The table below lists the maximum atomic spin moment, density of states near the Fermi level and work function of 6 films with (111) faces, as calculated with r2SCAN in the unnamed code. The structures used here are those obtained from a previous relaxation with PBE.

```
crystal       crystal structure                    film  max. spin moment of an atom (μB)  DOS within 0.2 eV of the Fermi level (states/eV per atom)  work function (eV)
MnPt3(111)           Cu3Au type                   9.1 Å                              4.26                                                       0.87               5.119
MnNi6Pt(111)                  –  8 Å, Mn at the surface                              3.94                                                       0.86               4.996
FeNi6Pt(111)                  –  8 Å, Fe at the surface                              3.34                                                       0.76               5.098
GaFe3(111)           Cu3Au type                   4.2 Å                              2.88                                                       0.79               4.771
Fe3Ge(111)           Cu3Au type                   8.4 Å                              2.79                                                       0.72               4.628
Ni3Pt(111)                    –  8 Å, Pt at the surface                              0.97                                                       0.95               4.827
```

The maximum atomic spin moment and the work function rise together in most cases, though not in every pair of crystals. One departure concerns MnNi6Pt(111) and FeNi6Pt(111). With a maximum atomic spin moment of 3.94 μB, MnNi6Pt(111) exceeds FeNi6Pt(111) (3.34 μB), while its work function, at 4.996 eV, is smaller than that of FeNi6Pt(111), at 5.098 eV. MnPt3(111) stands at the upper end of the range, with a maximum atomic spin moment of 4.26 μB, and Ni3Pt(111) at the lower end, with 0.97 μB.